The table lists minimum direct gaps for 6 crystals that contain calcium, calculated with G0W0@PBE in VASP 6.6.1. The input structures are r2SCAN relaxed structures. Mean atomic mass is taken from the formula alone.

```
crystal,structure,minimum direct gap (eV),mean atomic mass (u)
CaO,rock salt,6.4,28.0
CaS,rock salt,5.1,36.1
CaSe,rock salt,4.6,59.5
CaSnO3,cubic perovskite,4.6,41.4
CaTe,rock salt,4.1,83.8
Ba2CaMoO6,Fm-3m,3.6,50.7
```

Mean atomic mass tends to be lower where minimum direct gap is larger. CaSe and Ba2CaMoO6 go against this: CaSe has the larger minimum direct gap (4.6 eV against 3.6 eV) but the higher mean atomic mass (59.5 u against 50.7 u). Replacing one element by the next of its group, going down, lowers minimum direct gap each time: CaO 6.4 eV, CaS 5.1 eV, CaSe 4.6 eV, CaTe 4.1 eV.